# Calculated values: band gaps of crystals that contain oxygen

For 8 crystals that contain oxygen, the band gaps were computed with mBJ using VASP 6.6.1, and the results are given in the table. For the relaxation of the structures, which was done first, PBE was used. As a quantity determined by the formula, the mean atomic mass is not among the calculated results.

| crystal | mean atomic mass (u) | band gap (eV) |
|---|---|---|
| KYO2 (R-3m) | 40.0 | 5.670 |
| ZrSiO4 (I4_1/amd) | 30.6 | 5.549 |
| BaSrZr2O6 (Amm2) | 50.3 | 4.189 |
| ZnBeO2 (Pmn2_1) | 26.6 | 4.057 |
| HfSnPb2O6 (P4/mmm) | 80.8 | 3.363 |
| Hf2SiPbO8 (I-4m2) | 60.0 | 3.147 |
| TiO2 (P4_2/mnm) | 26.6 | 2.658 |
| HfTi2GeO8 (P422) | 39.6 | 1.845 |

No clear relation between the mean atomic mass and the band gap is apparent in this table. Values of the band gap extend from 5.670 eV in the case of KYO2 to 1.845 eV in the case of HfTi2GeO8.